Listed below are 8 point defects in crystals that contain oxygen with their maximum gap near the Fermi level, distance to the site's neighbours and change in volume per atom, as obtained from PBEsol calculations in the unnamed plane-wave code.

```
crystal    crystal structure                      defect  max. gap near the Fermi level (eV)  mean distance to neighbours (Å)  change in volume (%)
HfO2                P4_2/nmc                    12.5% Co                                2.29                            1.852                  −1.6
LiTaO3                   R3c                    7.14% Te                                2.17                            2.046                   0.3
ZrO2                  Pca2_1                      25% Nb                                2.97                            2.106                  −1.7
CdSnO3                   R32  Nb-doped, cell of 40 atoms                                0.72                            2.013                   0.8
Ba2ZrTiO6               P4mm   F-doped, cell of 40 atoms                                2.43                            2.234                  −0.1
Y2TaNbO8                  P1   P-doped, cell of 24 atoms                                0.97                            2.411                   6.7
LiNbO3                   R3c  Ni-doped, cell of 40 atoms                                1.10                            2.102                   0.0
LaAlO3                  R-3c  Cd-doped, cell of 40 atoms                                3.71                            2.690                  −0.5
```

A tendency is seen for the change in volume per atom to be smaller where the maximum gap near the Fermi level is larger. An exception to this tendency is LiTaO3 with 7.14% Te: its maximum gap near the Fermi level is larger than that of Ni-doped LiNbO3 (2.17 eV against 1.10 eV), yet its change in volume per atom is larger (0.3 % against 0.0 %). The largest maximum gap near the Fermi level in the table is found for Cd-doped LaAlO3 (3.71 eV), the smallest for Nb-doped CdSnO3 (0.72 eV).